Volume per atom and density of crystals of space group P4mm that contain silicon

The table below lists volume per atom and density for 9 crystals of space group P4mm that contain silicon, all calculated with PBE in GPAW.

```
crystal     volume per atom (Å³)  density (g/cm³)
SrZrZn4Si4                 17.98            5.105
Cu2SiAsP                   16.59            5.228
CoPdRu2Si8                 14.88            5.506
HfTiCu2Si4                 14.64            6.605
CoNi2PtSi8                 13.99            5.898
W2Mo2Si7Ge                 13.88            8.266
CoPd3Si4                   13.73            7.416
PtIrRu3Si5                 13.31           10.367
CoRuSiGe                   12.63            8.567
```

Crystals with a larger volume per atom tend to have a lower density. HfTiCu2Si4 runs against this tendency: its volume per atom of 14.64 Å³ is larger than that of CoNi2PtSi8 (13.99 Å³), yet its density, 6.605 g/cm³, is higher than the 5.898 g/cm³ of CoNi2PtSi8. Although HfTiCu2Si4 has the larger volume per atom, it is the denser of the two because its atoms are heavier on average: 58 u against 50 u for CoNi2PtSi8. Density is the mean atomic mass divided by the volume per atom, so the heavier atoms outweigh the extra room. In this set the density is highest for PtIrRu3Si5 (10.367 g/cm³) and lowest for SrZrZn4Si4 (5.105 g/cm³). Close in volume per atom at 13.99 Å³ and 13.88 Å³, CoNi2PtSi8 and W2Mo2Si7Ge stand well apart in density, at 5.898 g/cm³ and 8.266 g/cm³. The 3 crystals that contain ruthenium have a mean density of 8.147 g/cm³. The others average 6.420 g/cm³. Compared with measurements, PBE usually gives slightly larger volumes and therefore slightly lower densities. Whether each of these crystals can actually be made is not shown by such calculations. Some of them exist only on paper.